Calculated band gap and formation energy for crystals of space group Pm that contain sulfur

The table below lists the band gap and formation energy of 12 crystals of space group Pm that contain sulfur, all calculated with PBEsol in VASP.

| crystal | band gap (eV) | formation energy (eV/atom) |
|---|---|---|
| Ge4Te2SeS | 0.000 | -0.14 |
| Tl2S3N2O3 | 0.462 | -0.15 |
| Cu4BiAs3S4 | 0.000 | -0.16 |
| Cu4BiAsP2S4 | 0.000 | -0.17 |
| Cd2Hg8TeSeS8 | 0.000 | -0.25 |
| Fe2Te3S | 0.000 | -0.28 |
| GeSnS2 | 0.351 | -0.38 |
| BaPbC2S2N2Cl2 | 2.775 | -0.70 |
| Zn6Be2TeSeS6 | 0.934 | -0.71 |
| Mg2Cd2HgSe4S | 0.446 | -0.76 |
| Mg3CdHgSe4S | 0.639 | -0.90 |
| Y4S3O3 | 2.163 | -2.87 |

Compare BaPbC2S2N2Cl2 and Zn6Be2TeSeS6. Their formation energy is nearly the same (-0.70 eV/atom and -0.71 eV/atom), but their band gap differs clearly: 2.775 eV against 0.934 eV. Comparing the columns, crystals with a higher formation energy mostly have a smaller band gap. An exception appears with Tl2S3N2O3 and Fe2Te3S. Although Tl2S3N2O3 has the higher formation energy (-0.15 eV/atom against -0.28 eV/atom), its band gap of 0.462 eV is larger than the 0.000 eV of Fe2Te3S.